We calculated the mean nearest-neighbour distance and density of 9 crystals of space group P-6m2. The method was r2SCAN+D3(BJ), and the program was VASP.

```
crystal,mean nearest-neighbour distance (Å),density (g/cm³)
YAl2B3N6,1.76,3.12
MgGeN2,2.01,4.80
Na2LiSbO4,2.05,3.96
La2Be3P4,2.29,3.59
W2SeS3,2.43,8.09
MoSnS4,2.50,4.74
TiWSe4,2.54,7.14
YTaP2Cl2,2.67,5.40
HgSnTeSe,2.78,6.04
```

The mean nearest-neighbour distance of HgSnTeSe is the largest in this set, at 2.78 Å. At the other end, YAl2B3N6 has a mean nearest-neighbour distance of 1.76 Å. There is a tendency for density and mean nearest-neighbour distance to move in the same direction. Crystals with a higher density mostly show a larger mean nearest-neighbour distance. An example against the trend is W2SeS3. Its density of 8.09 g/cm³ exceeds the 5.40 g/cm³ of YTaP2Cl2. Its mean nearest-neighbour distance of 2.43 Å is nonetheless smaller than that of YTaP2Cl2, which is 2.67 Å. MgGeN2 and MoSnS4 have nearly the same density, at 4.80 g/cm³ and 4.74 g/cm³. Their mean nearest-neighbour distances differ clearly, at 2.01 Å and 2.50 Å.